PBEsol calculations with CP2K were performed for 8 films that contain calcium, and the resulting ionisation energy and electron affinity are given in the table. Structural relaxation was performed separately, using r2SCAN, before the properties were computed.

| crystal | crystal structure | film | ionisation energy (eV) | electron affinity (eV) |
|---|---|---|---|---|
| CaZn2P2(11-20) | P-3m1 | 6.0 Å | 4.341 | 3.6 |
| SrCaCu2P2(11-20) | P-3m1 | 8.0 Å | 3.522 | 2.8 |
| BaSrCa2Sb2O(100) | I4mm | 4.8 Å | 2.409 | 1.5 |
| CaMoO4(001) | I4_1/a | 5.7 Å | 7.507 | 3.9 |
| Ca2AuN(110) | Cmcm | 6.8 Å | 2.453 | 2.4 |
| SrCaSb(100) | I4/mmm | 9.7 Å | 2.609 | 2.5 |
| CaCu2O3(100) | Pmmn | 8.1 Å | 4.311 | 3.8 |
| Ca2SF2(10-11) | P-3m1 | 9.0 Å | 2.277 | 1.0 |

Crystals with a higher ionisation energy tend to show a larger electron affinity as well. This tendency is not followed by CaZn2P2(11-20) and CaCu2O3(100). Although the ionisation energy of CaZn2P2(11-20) is higher (4.341 eV against 4.311 eV), its electron affinity of 3.6 eV is smaller than the 3.8 eV of CaCu2O3(100).